For 12 films that contain phosphorus, the table gives density of states near the Fermi level and surface energy as calculated with PBE in Quantum ESPRESSO 7.5.

\begin{tabular}{lrrrr}
\hline
crystal & crystal structure & film & DOS within 0.2 eV of the Fermi level (states/eV per atom) & surface energy (J/m²) \\
\hline
MgSiP2(10-10) & R-3m & 4.1 Å & 0.40 & 0.7 \\
ZrCoP2(100) & P4/nmm & 7.2 Å & 0.74 & 1.6 \\
Hf2PN(11-20) & R-3m & 5.1 Å & 0.36 & 1.6 \\
ScP(001) & rock salt & 13.3 Å & 0.12 & 0.7 \\
Ca2P(11-20) & R-3m & 6.2 Å & 0.58 & 0.7 \\
HfP(001) & rock salt & 13.1 Å & 0.48 & 0.7 \\
Ni2PI(010) & Cm & 7.4 Å & 0.56 & 0.3 \\
Cs2ZrAsP(100) & Immm & 7.8 Å & 1.04 & 0.2 \\
CoPtW2P2(100) & Pmn2\_1 & 7.9 Å & 0.79 & 1.9 \\
Ni3P2Cl2(010) & C2/m & 6.3 Å & 0.44 & 0.3 \\
Ir2P(111) & antifluorite & 12.9 Å & 0.42 & 1.9 \\
LiNiP(100) & P4/nmm & 7.5 Å & 0.59 & 0.9 \\
\hline
\end{tabular}

Here, knowing the density of states near the Fermi level of a crystal says little about its surface energy. Looking at the density of states near the Fermi level alone, the range runs from 0.12 states/eV per atom for ScP(001) to 1.04 states/eV per atom for Cs2ZrAsP(100).